The table lists the density of states near the Fermi level and lattice parameter a of 7 crystals of space group Pm-3m that contain oxygen, calculated with PBEsol in ABINIT. No calculation is needed for the mean atomic mass, which is determined by the formula.

| crystal | DOS within 0.2 eV of the Fermi level (states/eV per atom) | mean atomic mass (u) | a (Å) |
|---|---|---|---|
| La3SnO | 1.0 | 110.29 | 4.99 |
| La3ZrO | 1.0 | 104.79 | 5.00 |
| Y3InO | 0.6 | 79.51 | 4.72 |
| Y3AlO | 0.6 | 61.94 | 4.67 |
| Sc3InO | 0.6 | 53.14 | 4.39 |
| Sc3GaO | 0.6 | 44.12 | 4.30 |
| Mg3SnO4 | 0.1 | 31.95 | 4.54 |

Crystals with a higher mean atomic mass generally have a larger lattice parameter a as well, though not without exception. The tendency does not hold for La3SnO and La3ZrO. Although La3SnO has a higher mean atomic mass (110.29 u, against 104.79 u for La3ZrO), its lattice parameter a of 4.99 Å is smaller than the 5.00 Å of La3ZrO. The lattice parameter a is largest for La3ZrO, at 5.00 Å, and smallest for Sc3GaO, at 4.30 Å.